Computed ionisation energy, minimum direct gap and electron affinity for a set of single layers

Calculated values of the ionisation energy, minimum direct gap and electron affinity are presented for 15 single layers. The calculations were carried out with GPAW 26.7.0 at the PBEsol+D3 level. Structural relaxation was carried out beforehand at the PBE+D3(BJ) level.

```
crystal    ionisation energy (eV)  minimum direct gap (eV)  electron affinity (eV)
MgZnCl4                      8.06                    4.752                    3.35
Mg2SnBr6                     6.34                    3.185                    3.51
SnO                          5.27                    3.117                    2.28
InBr3                        7.28                    2.907                    4.40
Mg2H2O3                      3.81                    2.800                    1.01
BiI3                         6.48                    2.614                    3.98
SnPbI4                       5.97                    2.514                    3.86
BiSbI6                       6.00                    2.443                    3.72
Ga3SeS2                      6.06                    2.285                    3.90
AlB3P2N2                     5.35                    2.269                    3.77
SiP                          5.78                    1.775                    4.01
GeS2                         5.60                    1.615                    4.21
Bi3SbTe6                     5.08                    1.184                    4.14
Bi2Sb4Te9                    4.91                    1.007                    4.09
LiAuI4                       5.98                    0.867                    5.21
```

Of the crystals considered, MgZnCl4 has the largest minimum direct gap, at 4.752 eV, whereas LiAuI4 has the smallest, at 0.867 eV. In broad terms, the electron affinity tends to be smaller where the minimum direct gap is larger. One exception is InBr3 relative to AlB3P2N2. The minimum direct gap is 2.907 eV for InBr3 and 2.269 eV for AlB3P2N2, but the electron affinity of InBr3, 4.40 eV, is larger than the 3.77 eV of AlB3P2N2. A further exception is found for Mg2SnBr6 and Mg2H2O3: Mg2SnBr6 has the larger minimum direct gap of the two (3.185 eV against 2.800 eV), yet its electron affinity (3.51 eV) is larger than that of Mg2H2O3 (1.01 eV).